The table below lists the maximum atomic spin moment and gap between filled and empty levels of 15 point defects in crystals that contain germanium, all calculated with HSE06 in the unnamed code. The crystal structures had been relaxed beforehand with PBEsol.

| crystal | crystal structure | defect | max. spin moment of an atom (μB) | gap between filled and empty levels (eV) |
|---|---|---|---|---|
| Si3GeO8 | Cmmm | N-doped, cell of 48 atoms | 0.613 | 2.79 |
| TiGeO4 | Cmmm | Ge vacancy, cell of 23 atoms | 0.955 | 1.54 |
| Ge3N4 | I-43d | Ge vacancy, cell of 27 atoms | 0.576 | 1.55 |
| HfGeO4 | F-43m | In-doped, cell of 24 atoms | 0.284 | 0.38 |
| K2Ag2SiGeO6 | C2 | Ni-doped, cell of 36 atoms | 0.914 | 1.83 |
| GeBi2Te4 | – | Bi-on-Te antisite (next to 3 Ge), sheet, cell of 28 atoms | 0.164 | 0.21 |
| Ge2BiSbTe5 | Cm | F interstitial, cell of 37 atoms | 0.144 | 0.14 |
| Ti2Pt2SiGe | P-4m2 | Ti vacancy (site 1 of 2), −0.75% biaxial strain in the (001) plane, cell of 47 atoms | 0.131 | 0.00 |
| Si2GeN4 | Pm | Ge vacancy (site 1 of 2), cell of 41 atoms | 0.877 | 0.68 |
| ZrHfTiGeO8 | I-4 | Ge vacancy, cell of 59 atoms | 0.730 | 2.18 |
| HfGe2N4 | Cc | C-doped, cell of 28 atoms | 0.401 | 1.46 |
| MgCoGeO4 | Imma | Sn-doped, cell of 28 atoms | 2.502 | 3.13 |
| ZnGeO3 | R-3 | Ge vacancy, cell of 39 atoms | 0.545 | 0.00 |
| TiSiGeSnO8 | Imm2 | N-doped, cell of 36 atoms | 0.643 | 3.00 |
| Mg2GeSnO6 | R3 | Sn vacancy, cell of 39 atoms | 0.620 | 0.00 |

Maximum atomic spin moment and gap between filled and empty levels broadly go together here: a larger maximum atomic spin moment usually comes with a larger gap between filled and empty levels. It does not hold for the Ge vacancy in TiGeO4 against N-doped Si3GeO8: maximum atomic spin moment 0.955 μB against 0.613 μB, but gap between filled and empty levels 1.54 eV against 2.79 eV, so the gap between filled and empty levels of the Ge vacancy in TiGeO4 is smaller. For maximum atomic spin moment, the extremes are Sn-doped MgCoGeO4 at 2.502 μB and the Ti vacancy in Ti2Pt2SiGe at 0.131 μB, the former being the largest and the latter the smallest in the set.